Crystals that contain tantalum and their volume per atom and maximum atomic spin moment

The numbers below are calculated, not measured. They give volume per atom and maximum atomic spin moment for 12 crystals that contain tantalum, from PBE+U runs in VASP.

```
crystal              volume per atom (Å³)  max. spin moment of an atom (μB)
Sr2TaVO6 (I4/m)                     12.90                              1.84
Ca2TaVO6 (P2_1/m)                   12.09                              1.84
Ba3TaCrO7 (I4mm)                    15.10                              2.90
Ta2Cd2NiO8 (C2/c)                   12.56                              1.81
TaCr3Tl2O8 (R-3m)                   14.03                              3.12
TaVO4 (I4_1md)                      11.53                              1.90
Ta6CrAg2O18 (C2/m)                  15.34                              2.05
Sr5Ta2V2O15 (P-3m1)                 12.98                              0.00
Ba3Ta2CoO9 (C2/m)                   14.02                              2.75
Rb2Ta4Ni2O13 (C2/m)                 14.39                              1.80
LiTaVO4 (P4_322)                    11.81                              2.65
TaFe2Ag3O6 (C2/m)                   12.89                              3.72
```

There is no clear trend between volume per atom and maximum atomic spin moment in these crystals. Of these crystals, 5 contain vanadium. Their mean maximum atomic spin moment is 1.65 μB, against 2.59 μB for the rest. Compare Sr2TaVO6 and Sr5Ta2V2O15. Their volumes per atom are close, 12.90 Å³ and 12.98 Å³. Their maximum atomic spin moments, 1.84 μB and 0.00 μB, are clearly apart.